**Values of formation energies in crystals of two elements**

Calculations with PBE, run in the unnamed plane-wave code, provide the formation energies of the 14 crystals of two elements below. The formula gives the mean atomic mass directly. It is not an outcome of the calculations.

```
crystal     structure  formation energy (eV/atom)  mean atomic mass (u)
BaO         CsCl type                       -2.20                  76.7
W5Ge3          I4/mcm                        0.20                 142.1
ScAg        CsCl type                       -0.29                  76.4
Na2Te    antifluorite                       -0.94                  57.9
ScPd        CsCl type                       -0.89                  75.7
Na3Bi        P6_3/mmc                       -0.39                  69.5
HfO2        cotunnite                       -3.32                  70.2
Sr2Sb          I4/mmm                       -0.87                  99.0
ZrO2        cotunnite                       -3.30                  41.1
AuAl2        fluorite                       -0.43                  83.6
Be5Au           F-43m                       -0.09                  40.3
Ta2Si          I4/mcm                       -0.56                 130.0
ZrAl3           Pm-3m                       -0.46                  43.0
SbO2             C2/c                       -1.31                  51.3
```

The table reveals no clear link between the mean atomic mass and the formation energy. The mean atomic mass hardly differs between ZrO2 and Be5Au, at 41.1 u and 40.3 u, while the formation energy differs clearly, at -3.30 eV/atom and -0.09 eV/atom. No crystal here exceeds W5Ge3 in formation energy (0.20 eV/atom), and none falls below HfO2 (-3.32 eV/atom).